**The minimum optical phonon frequency and formation energy of some crystals of space group P3m1**

This table covers 9 crystals of space group P3m1. For each one it gives the minimum optical phonon frequency and formation energy. We calculated these with rVV10, using the unnamed code.

```
crystal     min. optical phonon at Γ (cm⁻¹)  formation energy (eV/atom)
Sn2TeSeS2                            -174.0                     -0.1634
AlBTeC                                -79.0                      0.4489
AlBCS                                 -64.5                      0.1012
ScInGe2Te5                            -41.0                     -0.4198
ScGe2SbTe5                             11.3                     -0.4023
VW3Se2S6                               16.0                     -0.8193
Al4TeSeS2                              22.8                     -0.7329
Pt2TeSe2S                              33.3                     -0.3380
SbTeI                                  61.8                     -0.4229
```

Crystals with a higher formation energy mostly have a lower minimum optical phonon frequency. This is a trend, not a strict rule. An exception is Pt2TeSe2S. Its formation energy is higher than that of ScInGe2Te5, at -0.3380 eV/atom against -0.4198 eV/atom. Its minimum optical phonon frequency is higher, though, at 33.3 cm⁻¹ against -41.0 cm⁻¹.

Some frequencies in the table are negative. These are imaginary frequencies. They show that the structure is not stable in this form. Calculations of this kind do not tell us if each crystal can be made. Some of these crystals are only known on paper.